Sheets that contain sulfur: electron affinity and effective electron mass

Below are 7 sheets that contain sulfur with their electron affinity and effective electron mass. The values come from calculations with LDA, run in VASP. The geometries used here were relaxed with another method, PBE+D3(BJ).

| crystal | form | electron affinity (eV) | electron mass (mₑ) |
|---|---|---|---|
| GaInSeS | 2 layers | 4.99 | 0.159 |
| As4Se3S3 | 2 layers | 4.73 | 0.159 |
| GaS | single layer | 4.09 | 0.211 |
| Sn2SeS3 | 3 layers | 5.56 | 0.363 |
| Zr2PtSnS8 | single layer | 5.67 | 0.404 |
| ZrSnSe3S | single layer | 5.50 | 0.550 |
| WSeS | 3 layers | 4.18 | 0.571 |

In this table, the effective electron mass does not follow the electron affinity in any clear way. The electron affinity of Sn2SeS3 is 5.56 eV, that of ZrSnSe3S is 5.50 eV. These are almost equal. The effective electron mass, however, is 0.363 mₑ for Sn2SeS3 and 0.550 mₑ for ZrSnSe3S.